Ran 11 point defects in crystals that contain oxygen in VASP with PBEsol. The table lists the resulting distance to the site's neighbours, maximum atomic spin moment and maximum gap near the Fermi level.

| crystal | crystal structure | defect | mean distance to neighbours (Å) | max. spin moment of an atom (μB) | max. gap near the Fermi level (eV) |
|---|---|---|---|---|---|
| Ca3SiO5 | R3m | N-doped, cell of 27 atoms | 1.7267 | 0.42 | 3.208 |
| Ba2CuClO2 | R-3m | Zn-doped, cell of 24 atoms | 1.8175 | 0.09 | 1.766 |
| Al4Bi2O9 | Pbam | N-doped, cell of 30 atoms | 1.8373 | 0.54 | 1.402 |
| TiO2 | Fd-3m | N-doped, cell of 24 atoms | 1.8760 | 0.51 | 2.266 |
| Al2GaInO6 | R3 | 16.7% N | 2.0274 | 0.49 | 2.008 |
| AlGaO3 | R32 | 25% Zn | 2.0591 | 0.12 | 3.394 |
| Li2NbBiO6 | R3 | Sn-doped, cell of 40 atoms | 2.0896 | 0.09 | 1.637 |
| SrHfO3 | Cmcm | 8.33% N | 2.1156 | 0.46 | 2.744 |
| ZrTiPb2O6 | P4mm | Bi-doped, cell of 40 atoms | 2.1447 | 0.18 | 0.685 |
| Al2O3 | R-3c | 8.33% P | 2.3438 | 0.34 | 1.702 |
| Li3PO4 | P-43n | Hg-doped, cell of 32 atoms | 2.5071 | 0.38 | 3.238 |

Sorting by distance to the site's neighbours says little about maximum atomic spin moment here.